For 10 films with (010) faces I ran r2SCAN calculations in the unnamed plane-wave code to get the work function and density of states near the Fermi level. The values are in the table. Geometries: relaxed earlier with LDA, then kept fixed for these calculations.

| crystal | crystal structure | film | work function (eV) | DOS within 0.2 eV of the Fermi level (states/eV per atom) |
|---|---|---|---|---|
| Ir5Ru(010) | C2/m | 16.2 Å | 4.85 | 0.985 |
| Ti2CoCu(010) | P2_1/m | 6.0 Å | 3.45 | 0.759 |
| NiAuSn8(010) | C222 | 17.1 Å | 4.16 | 0.402 |
| Ti6C5N(010) | C2/m | 13.5 Å | 3.96 | 0.276 |
| Cu2AgSn(010) | P2_1/m | 6.5 Å | 4.59 | 0.311 |
| FeCo2Pt(010) | C2/m | 7.7 Å | 4.40 | 0.872 |
| Ta2AsP(010) | Imm2 | 5.0 Å | 4.59 | 0.781 |
| TiVO4(010) | Cmmm | 9.7 Å | 5.37 | 0.266 |
| NiPdGe2(010) | Pmc2_1 | 5.9 Å | 4.22 | 0.528 |
| Al2CoCu(010) | Cmmm | 9.8 Å | 4.55 | 0.720 |

In these crystals the work function and the density of states near the Fermi level look unrelated. For Cu2AgSn(010) and Al2CoCu(010) the work function is almost the same (4.59 eV, 4.55 eV). The density of states near the Fermi level is not: 0.311 states/eV per atom for Cu2AgSn(010), 0.720 states/eV per atom for Al2CoCu(010). I get the lowest density of states near the Fermi level for TiVO4(010) (0.266 states/eV per atom) and the highest density of states near the Fermi level for Ir5Ru(010) (0.985 states/eV per atom).